Calculations with revPBE in GPAW gave the formation energy and mean nearest-neighbour distance of the 15 crystals that contain gallium listed here. Mean atomic masses were taken from the composition given by each formula and were not part of the calculated results.

| crystal | formation energy (eV/atom) | mean nearest-neighbour distance (Å) | mean atomic mass (u) |
|---|---|---|---|
| Al3GaSb4 (P-43m) | −0.19 | 2.7096 | 79.7 |
| Al2Ga6As7P (Cm) | −0.40 | 2.4812 | 64.2 |
| AlGaO3 (R32) | −2.20 | 1.9403 | 28.9 |
| TaGaC2 (P3m1) | 0.33 | 2.0487 | 68.7 |
| GaInO3 (R3c) | −1.50 | 2.0312 | 46.5 |
| VGaC2 (P3m1) | 0.46 | 1.9492 | 36.2 |
| NbGaC2 (P3m1) | 0.35 | 2.0415 | 46.7 |
| GaAlN2 (P3m1) | −0.73 | 1.9418 | 31.2 |
| GaP (wurtzite) | −0.41 | 2.4121 | 50.3 |
| AlGa2InO6 (R3) | −1.84 | 1.9747 | 37.7 |
| Ga2AsP (R3m) | −0.38 | 2.4411 | 61.3 |
| Ga3As2P (P6_3mc) | −0.36 | 2.4639 | 65.0 |
| ScGaAu (P6_3mc) | −0.73 | 2.7268 | 103.9 |
| Al3GaSbAs3 (R3m) | −0.37 | 2.5382 | 62.1 |
| YAl2GaO6 (R3) | −2.57 | 1.9739 | 30.9 |

Of the crystals listed, ScGaAu had the largest mean nearest-neighbour distance, 2.7268 Å, and AlGaO3 had the smallest mean nearest-neighbour distance, 1.9403 Å. The table showed a tendency for crystals of larger mean nearest-neighbour distance to have a higher mean atomic mass. An exception was Al3GaSbAs3: its mean nearest-neighbour distance of 2.5382 Å was larger than the 2.0487 Å of TaGaC2, yet its mean atomic mass, 62.1 u, was lower than that of TaGaC2, 68.7 u. In the series VGaC2 1.9492 Å, NbGaC2 2.0415 Å, TaGaC2 2.0487 Å, each replacement by the next element down the same group raised the mean nearest-neighbour distance.